# Point defects in crystals that contain germanium compared by distance to the site's neighbours and substitution energy

The table lists the distance to the site's neighbours and substitution energy of 10 point defects in crystals that contain germanium, all calculated with PET-OMAD-S in UPET.

```
crystal     crystal structure                                                                defect  mean distance to neighbours (Å)  substitution energy (eV)
Si3Ge2C                  P3m1  N-doped, +2.25% biaxial strain in the (0001) plane, cell of 24 atoms                           1.6769                      −1.8
Si3Ge3C2                 P3m1                                            Al-doped, cell of 32 atoms                           2.1028                      −1.1
ScGe2SbSe5                  –                                     Sn-doped, sheet, cell of 36 atoms                           2.9278                      −0.5
WSiGe                      Cm                                            Ga-doped, cell of 45 atoms                           2.6691                      −0.1
Si7Ge3                    R3m                                            Ga-doped, cell of 30 atoms                           2.3905                       0.3
SiGe2                   I-4m2                                            Sn-doped, cell of 30 atoms                           2.5831                       0.3
Cu3Ge                   P-6m2                                            As-doped, cell of 36 atoms                           2.6671                       0.3
Si4Ge3                   Imm2                                             B-doped, cell of 28 atoms                           2.0763                       0.5
WMo3Si4Ge4               P4mm                                            Bi-doped, cell of 24 atoms                           2.7817                       3.3
Si3Ge3N8                 R-3m                                            In-doped, cell of 28 atoms                           2.1171                       6.2
```

Plot substitution energy against distance to the site's neighbours for this set and you get a scatter without an obvious trend. The largest distance to the site's neighbours belongs to Sn-doped ScGe2SbSe5, at 2.9278 Å, and the smallest distance to the site's neighbours to N-doped Si3Ge2C, at 1.6769 Å. With distance to the site's neighbours values of 2.0763 Å and 2.1171 Å, B-doped Si4Ge3 and In-doped Si3Ge3N8 are close. Their substitution energies, 0.5 eV and 6.2 eV, are far apart.

The defect energies are for neutral defects, with atoms exchanged with the pure elements.